Crystals that contain molybdenum, calculated mean nearest-neighbour distance, formation energy and density

The table below gives the mean nearest-neighbour distance, formation energy and density of 15 crystals that contain molybdenum, which I calculated with r2SCAN+D3(BJ) in VASP.

```
crystal             mean nearest-neighbour distance (Å)  formation energy (eV/atom)  density (g/cm³)
Ta3MoTe2Se6 (Pmm2)                               2.6025                       -0.72            8.171
WMoSe3S (P3m1)                                   2.4885                       -0.75            7.669
W3MoTe2S6 (Pm)                                   2.4501                       -0.75            7.579
TaW2MoS8 (P3m1)                                  2.4188                       -1.06            6.819
WMo2Se3S3 (Cm)                                   2.4367                       -0.86            6.780
ReMo3Se3S5 (P3m1)                                2.4394                       -0.77            6.456
NbReWMoS8 (Pmm2)                                 2.4018                       -0.95            6.303
WMo3Se2S6 (Pmm2)                                 2.4193                       -0.96            6.131
MoSeS (R3m)                                      2.4452                       -0.90            6.025
TiMoTe2S2 (P3m1)                                 2.5299                       -0.84            5.785
Mo2SeS3 (Pm)                                     2.4203                       -0.98            5.502
VMo3Se2S6 (Pm)                                   2.3947                       -0.97            5.215
TiMo3S8 (P-6m2)                                  2.4054                       -1.13            4.522
WMoS6 (P4cc)                                     2.1647                       -0.49            4.131
MoS3 (P4/ncc)                                    2.1443                       -0.52            3.389
```

As a rule, a higher density goes with a larger mean nearest-neighbour distance in this table, with some exceptions. TaW2MoS8 and TiMoTe2S2 go against this: TaW2MoS8 has the higher density of the two (6.819 g/cm³ against 5.785 g/cm³), yet its mean nearest-neighbour distance is smaller (2.4188 Å against 2.5299 Å). Ta3MoTe2Se6 has the largest mean nearest-neighbour distance in the table, at 2.6025 Å, and MoS3 the smallest, at 2.1443 Å.